Results for crystals of three elements: densities of states near the Fermi level

The table gives densities of states near the Fermi level of 8 crystals of three elements. These are calculated values, obtained with N12 in VASP. Before these calculations, the structures were relaxed with r2SCAN. Mean atomic mass is included for reference. It is derived from the formula alone.

<table>
<tr><th>crystal</th><th>DOS within 0.2 eV of the Fermi level (states/eV per atom)</th><th>mean atomic mass (u)</th></tr>
<tr><td>YPt2Ge2 (P4/nmm)</td><td>0.5</td><td>124.87</td></tr>
<tr><td>Zr2TaGe2 (P4/mbm)</td><td>0.4</td><td>101.73</td></tr>
<tr><td>AgSnBi (R-3m)</td><td>0.3</td><td>145.19</td></tr>
<tr><td>Cd3SiO (Imma)</td><td>0.2</td><td>76.26</td></tr>
<tr><td>Cd4HgO5 (I4/m)</td><td>0.2</td><td>73.02</td></tr>
<tr><td>Zn3SiO (Imma)</td><td>0.2</td><td>48.04</td></tr>
<tr><td>Cu2GeS3 (Imm2)</td><td>0.1</td><td>49.32</td></tr>
<tr><td>Mg3SiO (Imma)</td><td>0.1</td><td>23.40</td></tr>
</table>

Grouped by whether they contain oxygen: mean density of states near the Fermi level is 0.2 states/eV per atom for the 4 that do and 0.3 states/eV per atom for those that do not. Crystals with a higher mean atomic mass mostly have a higher density of states near the Fermi level as well. The trend fails for AgSnBi and YPt2Ge2. Of the two, AgSnBi has the higher mean atomic mass, at 145.19 u against 124.87 u. Yet its density of states near the Fermi level of 0.3 states/eV per atom is lower than the 0.5 states/eV per atom of YPt2Ge2.